Crystals of space group R-3m: calculated density and volume per atom

In the table that follows, each of 13 crystals of space group R-3m is listed with its density and volume per atom, as calculated in the unnamed code with r2SCAN+rVV10.

```
crystal   density (g/cm³)  volume per atom (Å³)
Cs2RbCl3             3.14                  40.3
Bi                   9.78                  35.5
YCl                  3.73                  27.7
Cd2Sb3As             7.03                  26.2
BePb2P2              6.93                  23.3
As                   5.67                  21.9
Ca2PdS3              3.64                  21.5
Li2TlH3              3.24                  18.9
WS2                  7.63                  18.0
Be2As3P              4.27                  17.8
TiPtF6               6.84                  10.8
SrSiH6               2.63                   9.6
GeSnH6               4.35                   9.4
```

Of all the crystals in the table, Bi has the highest density, 9.78 g/cm³, and SrSiH6 the lowest, 2.63 g/cm³. No clear connection between the density and the volume per atom can be read from these values.

We recall that density equals mean atomic mass over volume per atom. For a mass in u and a volume in Å³, a factor of 1.6605 turns this into a density in g/cm³. The crystals BePb2P2 and TiPtF6 have nearly the same density, 6.93 g/cm³ and 6.84 g/cm³, yet their volume per atom differs clearly: 23.3 Å³ against 10.8 Å³. Among the crystals, 3 contain hydrogen. Their mean density is 3.41 g/cm³, against 5.87 g/cm³ for the others.